Calculated minimum direct gap, mean nearest-neighbour distance and density for crystals that contain fluorine

Using r2SCAN in the unnamed plane-wave code, we calculated the minimum direct gap, mean nearest-neighbour distance and density of 13 crystals that contain fluorine, which the table below summarizes.

```
crystal	minimum direct gap (eV)	mean nearest-neighbour distance (Å)	density (g/cm³)
KMgF3 (cubic perovskite)	8.61	2.1553	3.17
Cs2ZrF6 (Fm-3m)	7.89	2.2934	3.97
RbKAs2F12 (P-1)	6.58	1.8866	3.61
Na2ClF (P4/mmm)	6.13	2.6002	2.34
ZnPbF4 (Cmc2_1)	5.42	2.0787	6.95
CsCdF3 (cubic perovskite)	5.36	2.4236	5.60
SiF3 (Fm-3m)	4.97	1.7584	2.40
Sr2Li2SeSF2 (P4mm)	3.89	2.4778	3.84
HgPb2F6 (I4/mmm)	3.27	2.3249	8.37
PbF3 (Fm-3m)	3.02	2.1223	4.82
LaH2F (P6/mmm)	2.80	2.3702	3.77
SrNiF6 (R-3m)	2.16	1.8836	4.48
MgHgH3F (Amm2)	0.99	1.8894	5.70
```

Of the crystals in the table, Na2ClF has the largest mean nearest-neighbour distance (2.6002 Å) and SiF3 the smallest mean nearest-neighbour distance (1.7584 Å). No systematic trend connects the mean nearest-neighbour distance with the minimum direct gap in the table. Although their mean nearest-neighbour distance is almost equal, at 2.2934 Å for Cs2ZrF6 and 2.3249 Å for HgPb2F6, the two differ clearly in minimum direct gap: 7.89 eV against 3.27 eV.